# Calculated maximum atomic spin moment, lattice parameter a and density across crystals of the CsCl type

Using HSE06 in the unnamed code, we calculated the maximum atomic spin moment, lattice parameter a and density of 10 crystals of the CsCl type, and the results are listed below.

```
crystal  max. spin moment of an atom (μB)  a (Å)  density (g/cm³)
CoW                                   2.0   3.01             14.8
VPt                                   2.3   3.13             13.3
CoMo                                  2.0   3.00              9.5
VRh                                   1.8   3.04              9.1
CoNi                                  2.2   2.84              8.5
FeCo                                  3.3   2.87              8.1
VCo                                   1.9   2.91              7.4
ZrCo                                  1.8   3.24              7.3
CoSi                                  1.1   2.76              6.9
AlFe                                  1.0   2.84              6.0
```

There is a general tendency for the density to be higher in crystals whose maximum atomic spin moment is larger. Exceptions exist. For FeCo, the maximum atomic spin moment is 3.3 μB and the density 8.1 g/cm³, for CoW they are 2.0 μB and 14.8 g/cm³, so the maximum atomic spin moment of FeCo is larger while its density is lower. Of all entries, CoW has the highest density at 14.8 g/cm³, and AlFe has the lowest density at 6.0 g/cm³.